# Calculated values of mean nearest-neighbour distance and surface energy, films that contain germanium

The following 19 films that contain germanium were calculated with PET-OMAD-S in UPET. The table gives their mean nearest-neighbour distance and surface energy.

| crystal | crystal structure | film | mean nearest-neighbour distance (Å) | surface energy (J/m²) |
|---|---|---|---|---|
| Si2GeN4(010) | P2_1/m | 7.4 Å | 1.71 | 2.5 |
| GeSe2O6(010) | P2_1/c | 7.0 Å | 1.74 | 0.7 |
| Ge3N4(0001) | P6_3/m | 6.2 Å | 1.78 | 2.0 |
| ZrGeO4(001) | I4_1/a | 8.0 Å | 1.83 | 1.1 |
| ZnGeN2(010) | Pna2_1 | 9.6 Å | 1.86 | 1.8 |
| TiGeO4(010) | Cmmm | 13.0 Å | 1.86 | 0.9 |
| TaGeC2(10-10) | P6_3mc | 5.6 Å | 1.96 | 1.7 |
| Si2GeC(11-20) | P3m1 | 8.5 Å | 2.01 | 0.5 |
| GeS2(110) | I-42d | 13.8 Å | 2.19 | 0.6 |
| Si2Ge2SnC(010) | Imm2 | 5.8 Å | 2.23 | 1.1 |
| Pt2SiGe(010) | Pmc2_1 | 12.1 Å | 2.41 | 1.9 |
| LiPd2Ge(110) | Heusler | 8.5 Å | 2.52 | 0.9 |
| WSiGe(100) | Cmmm | 9.3 Å | 2.56 | 1.9 |
| LaRhGe3(100) | I4mm | 6.6 Å | 2.56 | 1.0 |
| NbWSi2Ge2(010) | Cm | 6.6 Å | 2.58 | 2.3 |
| SrZrAl2Ge2(010) | Imm2 | 6.4 Å | 2.63 | 0.9 |
| GeSnTeSe(11-20) | R3m | 8.4 Å | 2.68 | 0.3 |
| Ge2Sn3Pb(010) | Imm2 | 20.1 Å | 2.71 | 0.7 |
| YAuGe(11-20) | P6_3mc | 6.7 Å | 2.72 | 1.3 |

Sorting by mean nearest-neighbour distance does not produce any recognizable order in the surface energy. YAuGe(11-20) shows the largest mean nearest-neighbour distance in the table (2.72 Å). The smallest mean nearest-neighbour distance belongs to Si2GeN4(010) (1.71 Å). The mean nearest-neighbour distance is almost equal for Si2GeN4(010) and GeSe2O6(010), at 1.71 Å and 1.74 Å. Their surface energy differs clearly, with 2.5 J/m² against 0.7 J/m².